The table below gives the maximum gap near the Fermi level and substitution energy for 10 point defects in crystals that contain selenium. All values were obtained from rev-vdW-DF2 calculations carried out in Quantum ESPRESSO.

| crystal | crystal structure | defect | max. gap near the Fermi level (eV) | substitution energy (eV) |
|---|---|---|---|---|
| ZrSe2 | CdI2 type | Y-doped, cell of 27 atoms | 0.239 | -0.211 |
| WMo3Te5Se3 | P3m1 | Bi-doped, cell of 36 atoms | 0.331 | 1.279 |
| Mo2Se3S | P3m1 | Br-doped, cell of 24 atoms | 0.420 | 1.012 |
| Mo4Te5Se3 | Pm | Br-doped, cell of 24 atoms | 0.519 | 0.803 |
| W2SeS3 | P3m1 | I-doped, cell of 24 atoms | 0.542 | 1.908 |
| MoTeSe | P-6m2 | W-doped, cell of 24 atoms | 0.609 | 0.354 |
| WMo3Se8 | Pmm2 | Ta-doped, cell of 24 atoms | 0.719 | -0.289 |
| W3MoSe8 | P-6m2 | Sb-doped, cell of 36 atoms | 0.744 | 2.179 |
| Ge2SeS | Pmn2_1 | Sn-doped, cell of 32 atoms | 0.901 | -0.426 |
| ScAlSe3 | P3m1 | Pb-doped, cell of 35 atoms | 1.538 | 2.035 |

Within this set, the substitution energy and the maximum gap near the Fermi level show no clear relation to each other. Of all entries, the maximum gap near the Fermi level is largest for Pb-doped ScAlSe3, at 1.538 eV, and smallest for Y-doped ZrSe2, at 0.239 eV.

Defect energies are reported for neutral defects, taking the pure elements as the source and sink of exchanged atoms.